Below you'll find volume per atom and elastic constant C12 for 11 crystals that contain strontium. These are calculated values. I used VASP with r2SCAN.

| crystal | volume per atom (Å³) | C12 (GPa) |
|---|---|---|
| SrAs2O6 (P-31m) | 12.510 | 115 |
| Sr2FeBiO6 (Fm-3m) | 13.380 | 97 |
| SrTiGaIr (F-43m) | 18.058 | 91 |
| SrSi2 (P4_332) | 23.321 | 50 |
| SrSi2 (P4_132) | 23.351 | 49 |
| SrPb2 (CdI2 type) | 35.094 | 24 |
| Sr3SbN (Pm-3m) | 28.034 | 21 |
| Sr3BiN (Pm-3m) | 28.612 | 20 |
| K5Sr2P3 (I4/mmm) | 33.591 | 18 |
| SrMgSi (P4/nmm) | 25.802 | 12 |
| Sr2Si (antifluorite) | 37.023 | 11 |

Crystals with a higher elastic constant C12 mostly have a smaller volume per atom. It's a tendency, not a rule. SrMgSi and SrPb2 are a counterexample. With 24 GPa against 12 GPa, SrPb2 has the higher elastic constant C12. But its volume per atom is larger: 35.094 Å³, against 25.802 Å³ for SrMgSi. Of all these crystals, SrAs2O6 has the highest elastic constant C12 and Sr2Si the lowest. The values are 115 GPa and 11 GPa.